Films that contain tin: ionisation energy and electron affinity

Below are the ionisation energy and electron affinity of 9 films that contain tin. All values come from PBE calculations run in VASP 6.6.1.

```
crystal              crystal structure                     film  ionisation energy (eV)  electron affinity (eV)
HfSnO4(010)                       Cmmm                   10.3 Å                     7.0                   5.747
Mg2Sn(111)                           –  12 Å, Mg at the surface                     3.4                   3.260
La2NiSnO6(010)                  P2_1/c                    5.8 Å                     4.5                   3.905
MgSnO2(100)                     P4/nmm                    7.8 Å                     4.4                   4.401
Ca2Mg4Sn3(111)                       –  12 Å, Ca at the surface                     2.0                   1.899
Mg2Sn2TeSeC2(11-20)                  –   8 Å, Se at the surface                     4.5                   4.387
Cu2SnS3(010)                        Cc                    5.8 Å                     4.9                   4.810
BaSn2PbO6(100)                   I-42m                   11.7 Å                     5.8                   4.894
SiGe2Sn(100)                      C2/m         13.7 Å, H-capped                     4.3                   4.259
```

The ionisation energy and the electron affinity tend to rise together: a higher ionisation energy usually goes with a larger electron affinity. La2NiSnO6(010) departs from this pattern relative to MgSnO2(100). Its ionisation energy is higher, 4.5 eV against 4.4 eV, while its electron affinity is smaller, 3.905 eV against 4.401 eV.